Here we collect calculated formation energy, density and mean nearest-neighbour distance for 9 crystals of four elements. The calculations used r2SCAN+D3(BJ) and were run in VASP. The mean atomic mass in the table is not a result of the calculations. It follows directly from the formula.

| crystal | mean atomic mass (u) | formation energy (eV/atom) | density (g/cm³) | mean nearest-neighbour distance (Å) |
|---|---|---|---|---|
| TiP2O6F2 (P-3m1) | 22.16 | −2.85 | 2.957 | 1.55 |
| CaSbAsO6 (P312) | 36.97 | −2.09 | 4.988 | 1.92 |
| Hf3TeSe3S2 (P3m1) | 107.12 | −1.56 | 7.129 | 2.63 |
| ZrHf2TaSe8 (P2/m) | 105.08 | −1.38 | 7.183 | 2.64 |
| Sc5SbTe7Se2 (P3m1) | 93.18 | −1.29 | 5.352 | 2.85 |
| Ti2Sn2Se3S5 (Pm) | 60.86 | −0.93 | 4.497 | 2.50 |
| V2WSe4S2 (P3m1) | 73.97 | −0.86 | 6.142 | 2.46 |
| ZrSn3Se7S (Cm) | 86.02 | −0.70 | 5.513 | 2.65 |
| VWMo2Se8 (Pm) | 88.20 | −0.62 | 7.209 | 2.51 |

The density and the mean atomic mass tend to go together in this table: a higher density usually comes with a higher mean atomic mass. The trend does not hold for V2WSe4S2 and Sc5SbTe7Se2. The density is 6.142 g/cm³ for V2WSe4S2 and 5.352 g/cm³ for Sc5SbTe7Se2, while the mean atomic mass is 73.97 u and 93.18 u respectively, so the mean atomic mass of V2WSe4S2 is lower. The heavier atoms of Sc5SbTe7Se2 would by themselves raise its density. What makes Sc5SbTe7Se2 less dense than V2WSe4S2 is the space each atom occupies: 28.91 Å³ in Sc5SbTe7Se2, against 20.00 Å³ in V2WSe4S2. Looking at the density column, the largest value is 7.209 g/cm³ for VWMo2Se8 and the smallest is 2.957 g/cm³ for TiP2O6F2.